Listed are 13 crystals of space group Pm and their density of states near the Fermi level and net spin moment per atom. The calculations used r2SCAN and were carried out in VASP 6.6.1. The structures were relaxed with a different method, PBEsol, before these calculations.

```
crystal       DOS within 0.2 eV of the Fermi level (states/eV per atom)  net moment per atom (μB)
FeCo2Pd5                                                           0.72                     1.081
Fe3Co4Pd                                                           0.70                     1.991
Fe3Pt5                                                             0.69                     1.351
MnCo2Pd5                                                           0.66                     1.172
MnAl5Co2NiPt                                                       0.42                     0.320
ZrIrMo2Si4                                                         0.50                     0.107
CoPtSi                                                             0.43                     0.318
CoPd4PtSi3                                                         0.18                     0.152
Fe3Co5                                                             0.58                     2.125
NiPt2RuSi4                                                         0.26                     0.041
CoRh                                                               1.07                     1.319
MnFe5Co2NiPt                                                       0.56                     2.228
CoPt5Si2Ge                                                         0.31                     0.133
```

At one end of the density of states near the Fermi level column stands CoRh with 1.07 states/eV per atom. At the other end stands CoPd4PtSi3 with 0.18 states/eV per atom. The net spin moment per atom mostly follows the density of states near the Fermi level. A higher density of states near the Fermi level usually comes with a larger net spin moment per atom. Compare FeCo2Pd5 with MnFe5Co2NiPt. With 0.72 states/eV per atom against 0.56 states/eV per atom, FeCo2Pd5 has the higher density of states near the Fermi level. Its net spin moment per atom, however, is smaller, at 1.081 μB against 2.228 μB. The mean density of states near the Fermi level is 0.34 states/eV per atom for the 5 crystals that contain silicon and 0.68 states/eV per atom for all others.